The band gap and formation energy given here for 15 crystals of space group Imm2 were obtained by calculation, using TPSS as implemented in VASP. The mean atomic mass depends only on the formula and is listed for reference, not as a calculated result.

| crystal | band gap (eV) | mean atomic mass (u) | formation energy (eV/atom) |
|---|---|---|---|
| Al3As2P | 1.51 | 43.6 | -0.541 |
| Ga3As2P | 0.86 | 65.0 | -0.362 |
| SiGeO4 | 3.90 | 27.5 | -2.170 |
| SiCO4 | 5.84 | 17.3 | -1.750 |
| Hg3Te2Se | 0.00 | 156.0 | -0.140 |
| Ge3C | 0.00 | 57.5 | 0.406 |
| Al3AsP2 | 1.54 | 36.3 | -0.593 |
| SiGe2SnO8 | 1.63 | 35.0 | -1.914 |
| Al3P2N | 0.43 | 26.2 | -0.766 |
| Al3SbP2 | 0.76 | 44.1 | -0.432 |
| Si5GeC4 | 0.00 | 26.1 | -0.064 |
| In3As2P | 0.00 | 87.5 | -0.203 |
| Si2Ge2SnC | 0.00 | 55.4 | 0.347 |
| GePb5C4 | 0.00 | 115.7 | 1.255 |
| Si2Ge2PbC | 0.00 | 70.1 | 0.411 |

Crystals with a higher formation energy mostly have a smaller band gap, though not in every case. Compare Al3As2P with Al3P2N. Although Al3As2P has the higher formation energy (-0.541 eV/atom, against -0.766 eV/atom for Al3P2N), its band gap of 1.51 eV is larger than the 0.43 eV of Al3P2N. For the 3 crystals in the table that contain oxygen, the band gap averages 3.79 eV, while the remaining crystals average 0.42 eV.